**Crystals that contain tellurium and their longitudinal speed of sound, Debye temperature and volume per atom**

For 17 crystals that contain tellurium, the longitudinal speed of sound, Debye temperature and volume per atom were calculated with PET-OMAD-S. The calculations were run in UPET 0.3.1, and the results are collected in the table below.

| crystal | longitudinal speed of sound (km/s) | elastic Debye temperature (K) | volume per atom (Å³) |
|---|---|---|---|
| Zn4Te3O (P-43m) | 4.1 | 254.7 | 23.0 |
| ZnBe3Te4 (P-43m) | 4.4 | 298.5 | 23.6 |
| TaCu3Te4 (P-43m) | 2.8 | 181.3 | 25.2 |
| Mg4Zn2Te3S3 (Cm) | 4.3 | 231.3 | 26.1 |
| GeSnTeSe (P4/mmm) | 3.7 | 219.7 | 26.5 |
| Cd4TeS3 (Cm) | 3.8 | 193.4 | 26.9 |
| Cd5TeSe2S2 (Imm2) | 3.6 | 187.2 | 27.8 |
| MgPb4Te2Se3 (R3m) | 3.2 | 186.0 | 28.7 |
| Zn2Cd4Te3Se3 (P3m1) | 3.5 | 183.4 | 29.1 |
| AlAgSiTe4 (I-4) | 3.3 | 202.4 | 29.6 |
| La2PTe (P4/mmm) | 3.9 | 191.5 | 29.9 |
| Mg2AlAuTe4 (I-42m) | 3.4 | 172.7 | 31.3 |
| Pb4Te3Se (Pm-3m) | 3.0 | 164.6 | 32.3 |
| Cd10Te8SeS (Pm) | 3.3 | 165.3 | 32.6 |
| InAuTe2 (R3m) | 2.9 | 134.8 | 32.9 |
| Mg3CdTe4 (P-43m) | 3.5 | 159.7 | 33.5 |
| SrCaTe2 (P4/mmm) | 3.9 | 226.7 | 33.7 |

The longitudinal speed of sound ranges from 2.8 km/s for TaCu3Te4 to 4.4 km/s for ZnBe3Te4. Where the longitudinal speed of sound is higher, the Debye temperature is mostly higher too. The tendency does not hold for Mg3CdTe4 and MgPb4Te2Se3: Mg3CdTe4 has the higher longitudinal speed of sound, 3.5 km/s against 3.2 km/s, but a lower Debye temperature, 159.7 K against 186.0 K. Cd5TeSe2S2 and AlAgSiTe4 likewise do not follow the tendency. With 3.6 km/s, Cd5TeSe2S2 has a higher longitudinal speed of sound than AlAgSiTe4, which reaches 3.3 km/s. The Debye temperature of Cd5TeSe2S2 is nonetheless lower, at 187.2 K against 202.4 K. The 4 crystals that contain zinc have a mean longitudinal speed of sound of 4.1 km/s. For the others, the mean is 3.4 km/s.